The table below lists the electron affinity, ionisation energy and energy above the bulk of 6 sheets that contain selenium, calculated with vdW-DF-cx in SIESTA.

| crystal | form | electron affinity (eV) | ionisation energy (eV) | energy above the bulk (J/m²) |
|---|---|---|---|---|
| GaInSe2 | 2 layers | 4.7 | 5.77 | 0.3 |
| MgIn2Se4 | 2 layers | 4.8 | 5.26 | 0.3 |
| InSe | 2 layers | 4.6 | 5.64 | 0.3 |
| GeSnSe4 | 2 layers | 5.8 | 5.92 | 0.3 |
| MoTeSe | 4 layers | 3.7 | 4.22 | 0.4 |
| Ge2SeS | 2 layers | 3.7 | 4.74 | 0.6 |

Electron affinity and energy above the bulk run roughly against each other: the crystals with a larger electron affinity mostly have a lower energy above the bulk.